Calculated change in volume per atom, distance to the site's neighbours and maximum gap near the Fermi level of point defects in crystals that contain selenium

This table collects change in volume per atom, distance to the site's neighbours and maximum gap near the Fermi level for 9 point defects in crystals that contain selenium, all obtained from PBE calculations in VASP.

| crystal | crystal structure | defect | change in volume (%) | mean distance to neighbours (Å) | max. gap near the Fermi level (eV) |
|---|---|---|---|---|---|
| LaCuSeO | P4/nmm | S-doped, cell of 32 atoms | -0.9 | 2.3913 | 1.6 |
| GeSeS | Cc | 25% Ga | -3.7 | 2.3896 | 1.5 |
| Cd3SeS2 | P3m1 | Mn-doped, cell of 36 atoms | -1.0 | 2.5259 | 0.3 |
| MgZnSe2 | P6_3mc | 25% Cu | -1.3 | 2.4598 | 0.7 |
| CdSe | wurtzite | 12.5% I | 6.1 | 3.0678 | 0.5 |
| Ga2Se3 | Cc | 25% Si | 2.6 | 2.3781 | 0.4 |
| Zn2SeS | R3m | Cl-doped, cell of 28 atoms | 2.0 | 2.6362 | 1.4 |
| Zn3CdSe2S2 | P3m1 | P-doped, cell of 32 atoms | 0.0 | 2.3371 | 1.0 |
| Mg4Se3S | Pm-3m | Cl-doped, cell of 32 atoms | 1.8 | 2.9072 | 1.9 |

For these crystals, the change in volume per atom is not a useful indicator of the maximum gap near the Fermi level. Cl-doped Mg4Se3S has the largest maximum gap near the Fermi level in the table, 1.9 eV, and Mn-doped Cd3SeS2 the smallest, 0.3 eV. Mean maximum gap near the Fermi level: 0.6 eV for the 3 crystals that contain cadmium, 1.2 eV for the rest.